For 17 crystals of space group C2/m that contain sulfur, the density and formation energy were computed at the LDA level with SIESTA. The table gives the results. The mean atomic mass listed here is derived from the formula rather than calculated.

| crystal | density (g/cm³) | mean atomic mass (u) | formation energy (eV/atom) |
|---|---|---|---|
| TiSn2S6 | 4.3 | 53 | −0.8474 |
| PdAs2S6 | 4.4 | 50 | −0.2199 |
| NbMoS4 | 5.0 | 53 | −1.2305 |
| TiSn3Se4S4 | 5.0 | 71 | −0.6217 |
| Ge4TeSeS2 | 5.5 | 70 | −0.3221 |
| HfSnS4 | 5.6 | 71 | −1.1975 |
| Sb4Te3S3 | 5.7 | 97 | −0.1968 |
| ZrHf2S6 | 5.7 | 71 | −1.7887 |
| PdBi2S6 | 5.8 | 80 | −0.3956 |
| Sn4TeSeS2 | 6.0 | 93 | −0.5174 |
| SbAsTe2S | 6.1 | 97 | −0.1433 |
| TaSnSe2S2 | 6.4 | 87 | −0.7284 |
| VPt2S6 | 7.0 | 70 | −0.7917 |
| Ag2SnPbS4 | 7.0 | 84 | −0.4296 |
| Pb4TeSeS2 | 8.2 | 137 | −0.6100 |
| TaWSe2S2 | 8.6 | 98 | −0.7915 |
| W2Se3S | 9.2 | 106 | −0.6658 |

The table shows a tendency for the mean atomic mass to rise along with the density. Compare VPt2S6 and Sb4Te3S3: the density is 7.0 g/cm³ for VPt2S6 and 5.7 g/cm³ for Sb4Te3S3, while the mean atomic mass is 70 u and 97 u. Against the tendency, the mean atomic mass of VPt2S6 is lower. The lower density of Sb4Te3S3 relative to VPt2S6 comes from the room its atoms take up, 28.2 Å³ per atom versus 16.7 Å³, and this outweighs their higher mass. Among the 7 crystals that contain selenium, the density averages 7.0 g/cm³. Outside this group the average is 5.7 g/cm³. The series Ge4TeSeS2 5.5 g/cm³, Sn4TeSeS2 6.0 g/cm³, Pb4TeSeS2 8.2 g/cm³ replaces one element by the next heavier one in its group. The density grows each time. W2Se3S reaches the highest density in the table (9.2 g/cm³), while TiSn2S6 has the lowest (4.3 g/cm³).